### Computed minimum optical phonon frequency, bulk modulus and Young's modulus across crystals that contain antimony

The table lists the minimum optical phonon frequency, bulk modulus and Young's modulus of 8 crystals that contain antimony, calculated with PET-OMat-S in UPET.

\begin{tabular}{lrrrr}
\hline
crystal & structure & min. optical phonon at Γ (cm⁻¹) & bulk modulus (GPa) & Young's modulus (GPa) \\
\hline
KLi2Sb & Heusler & 115.8 & 25 & 31.69 \\
Ir7Sb & Fm-3m & 70.8 & 298 & 393.74 \\
LiMgSb & P6\_3mc & 55.3 & 30 & 41.61 \\
Al2Ga3Sb3P2 & Cm & 51.7 & 56 & 84.94 \\
Cd3Pt3SnSb & Pm & 42.1 & 71 & 51.90 \\
Al2In3Sb2As3 & R3m & 28.4 & 47 & 63.17 \\
In5Cu3Sn3Sb & Amm2 & 16.1 & 47 & 19.96 \\
BaCrSb2 & I4/mmm & -102.4 & 35 & 47.42 \\
\hline
\end{tabular}

Of all the entries, KLi2Sb has the highest minimum optical phonon frequency, at 115.8 cm⁻¹. The lowest minimum optical phonon frequency, -102.4 cm⁻¹, is found for BaCrSb2. The data show no evident relation between the Young's modulus and the minimum optical phonon frequency. Any negative phonon frequency below represents an imaginary mode. A structure with such a mode is not stable in its present form.